The table below lists the formation energy, longitudinal speed of sound and bulk modulus of 17 crystals of space group C2, all calculated with PET-MAD-S 1.6 in UPET 0.3.1.

| crystal | formation energy (eV/atom) | longitudinal speed of sound (km/s) | bulk modulus (GPa) |
|---|---|---|---|
| Mg10InTl | -0.0447 | 4.34 | 40 |
| Cd2Si2AsP3 | -0.2579 | 5.41 | 74 |
| Si3Ge5Pb2 | 0.1353 | 4.35 | 61 |
| Si3Ge3P8 | 0.1115 | 5.83 | 65 |
| Si5C7 | 0.2806 | 12.39 | 236 |
| Si3Ge3N8 | -0.6714 | 9.40 | 242 |
| SiGe3Sn2N8 | -0.1755 | 7.22 | 185 |
| Mg2Ag4GeSnSe8 | -0.5662 | 3.49 | 46 |
| Cd6TeS5 | -0.7698 | 3.89 | 56 |
| Cd4GeSn3As8 | -0.1778 | 3.96 | 55 |
| Ga4P3F3 | -1.1734 | 4.73 | 56 |
| Al4N3F3 | -2.1869 | 8.27 | 129 |
| Nb4P4SeS3 | -0.9305 | 6.28 | 131 |
| Cd2Ge2As3P | -0.1498 | 4.42 | 64 |
| Ta2Nb2PN3 | -0.9931 | 6.85 | 267 |
| Na5LiBr2Cl4 | -2.0184 | 4.20 | 26 |
| CuAg3Hg2Sn2Te8 | -0.1880 | 3.04 | 43 |

For these crystals, the formation energy does not rise or fall in any regular way with the bulk modulus. A similar bulk modulus does not guarantee a similar formation energy. Al4N3F3 has 129 GPa and Nb4P4SeS3 has 131 GPa, but their formation energies are -2.1869 eV/atom and -0.9305 eV/atom. Splitting the table in two, we find a mean formation energy of -0.0962 eV/atom for the 6 crystals that contain silicon and of -0.8362 eV/atom for the rest.